Here we turn to 6 crystals of the CsCl type that contain platinum. Their Fermi velocity, density of states near the Fermi level and maximum zone-centre phonon frequency without LO shift, as calculated with PBEsol in GPAW, are listed in the table that follows.

```
crystal  mean Fermi velocity (×10⁵ m/s)  DOS within 0.2 eV of the Fermi level (states/eV per atom)  max. phonon at Γ, no LO shift (cm⁻¹)
NbPt                               4.53                                                       1.48                                  37.7
TaPt                               4.51                                                       1.34                                  41.0
CePt                               1.80                                                       3.09                                 100.3
InPt                               9.90                                                       0.37                                 128.2
MnPt                               5.68                                                       0.61                                 207.4
LiPt                               9.90                                                       0.35                                 455.1
```

The maximum zone-centre phonon frequency without LO shift is highest for LiPt, where it reaches 455.1 cm⁻¹, and lowest for NbPt, where it comes to 37.7 cm⁻¹. On the whole, crystals with a higher maximum zone-centre phonon frequency without LO shift tend to have a lower density of states near the Fermi level, although the trend is not without exceptions. The tendency does not hold for CePt and NbPt. With a higher maximum zone-centre phonon frequency without LO shift (100.3 cm⁻¹ against 37.7 cm⁻¹), CePt still has a higher density of states near the Fermi level (3.09 states/eV per atom against 1.48 states/eV per atom).